Calculated band gap and bulk modulus across crystals of three elements

Here we have 10 crystals of three elements. Their band gap and bulk modulus were computed with PBE, using VASP 6.6.1.

```
crystal,structure,band gap (eV),bulk modulus (GPa)
B3SbAs2,Imm2,0.85,118.3
Ca2GeO4,Pbam,2.65,125.9
RbKH2,R-3m,3.11,13.1
Hf3CrN4,Pm-3m,0.00,253.7
SiSnC2,I-42d,1.31,165.1
YPO4,I4_1/amd,5.88,132.0
Mg3ScAg4,Im-3m,0.00,66.1
GePbSe2,P4/mmm,0.00,51.9
AlIn2Sb3,I-4m2,0.00,39.4
FeCoNi2,Pmm2,0.00,192.6
```

For the bulk modulus, the extremes are Hf3CrN4 (253.7 GPa) and RbKH2 (13.1 GPa). For these crystals, the band gap does not follow the bulk modulus in any consistent way.